Table of density of states near the Fermi level, maximum shift of a host atom and outward shift of the neighbours for point defects in crystals that contain molybdenum

The following table gives the density of states near the Fermi level, maximum shift of a host atom and outward shift of the neighbours for 8 point defects in crystals that contain molybdenum. The values are results of PBE+D3(BJ) calculations run in VASP.

| crystal | crystal structure | defect | DOS within 0.4 eV of the Fermi level (states/eV per atom) | max. shift of a host atom (Å) | mean outward shift of neighbours (Å) |
|---|---|---|---|---|---|
| TaNbMo2S8 | P-6m2 | S-on-Mo antisite, cell of 36 atoms | 0.4 | 0.126 | 0.07 |
| W2MoSnS8 | P3m1 | S-on-W antisite (site 1 of 2), cell of 36 atoms | 0.1 | 0.117 | 0.07 |
| TiMoSe2S2 | P3m1 | Se-on-S antisite (site 4 of 4), cell of 36 atoms | 0.3 | 0.058 | 0.05 |
| NbMoSe3S | P3m1 | Nb vacancy, cell of 23 atoms | 0.3 | 0.142 | 0.04 |
| TaMoSe2S2 | R3m | Ta-on-Mo antisite, cell of 24 atoms | 0.5 | 0.030 | 0.03 |
| VMoSe2S2 | P-6m2 | Mo vacancy, cell of 23 atoms | 0.6 | 0.050 | 0.02 |
| NbW2MoS8 | P-6m2 | W vacancy, cell of 35 atoms | 0.2 | 0.304 | 0.00 |
| TaWMo2Se8 | Pmm2 | Se vacancy (next to 2 Mo and 1 Ta), cell of 23 atoms | 0.2 | 0.150 | -0.10 |

Crystals with a larger maximum shift of a host atom tend to have a lower density of states near the Fermi level, although the relation is not strict. The trend does not hold for all pairs. The maximum shift of a host atom of the Nb vacancy in NbMoSe3S is larger than that of the S-on-W antisite in W2MoSnS8 (0.142 Å against 0.117 Å), but its density of states near the Fermi level is higher (0.3 states/eV per atom against 0.1 states/eV per atom). The 3 crystals that contain tungsten have a mean density of states near the Fermi level of 0.2 states/eV per atom, compared with 0.4 states/eV per atom for the remaining ones.